### Formation energy and volume per atom for crystals that contain copper

The following table gives formation energy and volume per atom for 12 crystals that contain copper. These are calculated values, obtained with UPET at the PET-OMat-S level. The mean atomic mass is derived from the formula, not from the calculations.

\begin{tabular}{lrrrr}
\hline
crystal & structure & mean atomic mass (u) & formation energy (eV/atom) & volume per atom (Å³) \\
\hline
NbCu3S4 & P-43m & 51.47 & -0.607 & 20.968 \\
Cu4Mo & I4/m & 70.03 & 0.313 & 12.783 \\
InNiCu & P6\_3/mmc & 79.02 & 0.028 & 14.598 \\
AlCuIr & Pmmm & 94.25 & -0.288 & 16.519 \\
GaCuS2 & P3m1 & 49.35 & -0.490 & 19.374 \\
CaCu2S2 & I4/mmm & 46.26 & -0.846 & 16.860 \\
VCu3Se4 & P-43m & 69.68 & -0.489 & 22.187 \\
CuAgBr2 & R3m & 82.81 & -0.392 & 26.779 \\
Cu3SeC & Amm2 & 56.32 & 0.511 & 12.852 \\
Al3Cu & R-3m & 36.12 & -0.065 & 15.052 \\
Cu2ZnSnS4 & Ama2 & 54.93 & -0.395 & 20.534 \\
AlCu2W & P4/mmm & 84.48 & 0.050 & 13.379 \\
\hline
\end{tabular}

- At the top of the range for volume per atom is CuAgBr2, with 26.779 Å³. At the bottom is Cu4Mo, with 12.783 Å³.
- A higher formation energy tends to go with a smaller volume per atom, although not in every case.
- This does not hold for every pair. CuAgBr2 has the higher formation energy (-0.392 eV/atom against -0.846 eV/atom for CaCu2S2), yet its volume per atom is larger: 26.779 Å³ against 16.860 Å³.
- CuAgBr2 and Cu2ZnSnS4 have nearly the same formation energy (-0.392 eV/atom and -0.395 eV/atom) but clearly different volumes per atom (26.779 Å³ and 20.534 Å³).